**Computed change in volume per atom and distance to the site's neighbours of point defects in crystals that contain tellurium**

Calculated here with r2SCAN in the unnamed code: change in volume per atom and distance to the site's neighbours of 6 point defects in crystals that contain tellurium, one row per crystal.

| crystal | crystal structure | defect | change in volume (%) | mean distance to neighbours (Å) |
|---|---|---|---|---|
| Ge3SnTe3Se | Pm | Ag-doped, cell of 32 atoms | -2.119 | 3.086 |
| SnPb4TeSe4 | Cm | Sb-doped, cell of 30 atoms | -0.149 | 2.976 |
| Nb3Te | Pm-3n | Se-doped, cell of 32 atoms | -0.956 | 2.905 |
| PdTe | NiAs type | Cl-doped, cell of 48 atoms | -0.415 | 2.861 |
| ZnTe | zinc blende | As-doped, cell of 54 atoms | 1.286 | 2.836 |
| HgTe | zinc blende | As-doped, cell of 32 atoms | 0.760 | 2.831 |

Set side by side, change in volume per atom and distance to the site's neighbours mostly run against each other, a larger change in volume per atom going with a smaller distance to the site's neighbours. Compared with Se-doped Nb3Te, Sb-doped SnPb4TeSe4 has a larger change in volume per atom, -0.149 % against -0.956 %, and nevertheless a larger distance to the site's neighbours, 2.976 Å against 2.905 Å. Ag-doped Ge3SnTe3Se has the largest distance to the site's neighbours of the set, 3.086 Å, while the smallest distance to the site's neighbours is that of As-doped HgTe, 2.831 Å.